## Computed Debye temperature, elastic constant C33 and mean nearest-neighbour distance for crystals of space group P-3m1

I calculated the Debye temperature, elastic constant C33 and mean nearest-neighbour distance of 11 crystals of space group P-3m1 with PET-OMat-S, using UPET, and collect the results in the table below.

```
crystal      elastic Debye temperature (K)  C33 (GPa)  mean nearest-neighbour distance (Å)
HfNbN2                              549.63      525.0                                 2.24
Ta2VC3                              601.46      508.9                                 2.18
ZrTaN2                              515.66      498.2                                 2.25
ZrV2N3                              645.41      399.4                                 2.13
Fe2Co3Ge                            424.59      316.6                                 2.45
TiNb3Al2Cu6                         291.85      246.7                                 2.63
Ti3Al2Mo                            417.89      235.8                                 2.70
PdPtSn2                             213.04      202.7                                 2.77
MgSn2Se2S                           257.51       82.8                                 2.86
La2TeS2                             220.37       78.9                                 2.96
Ba2EuSi6                            294.03       67.7                                 2.69
```

In this set, the mean nearest-neighbour distance is largest for La2TeS2 and smallest for ZrV2N3, at 2.96 Å and 2.13 Å respectively. Crystals with a higher Debye temperature tend to have a smaller mean nearest-neighbour distance, although the trend is not strict. This does not hold for Ti3Al2Mo and TiNb3Al2Cu6. Although Ti3Al2Mo has the higher Debye temperature (417.89 K against 291.85 K), its mean nearest-neighbour distance (2.70 Å) is larger than that of TiNb3Al2Cu6 (2.63 Å).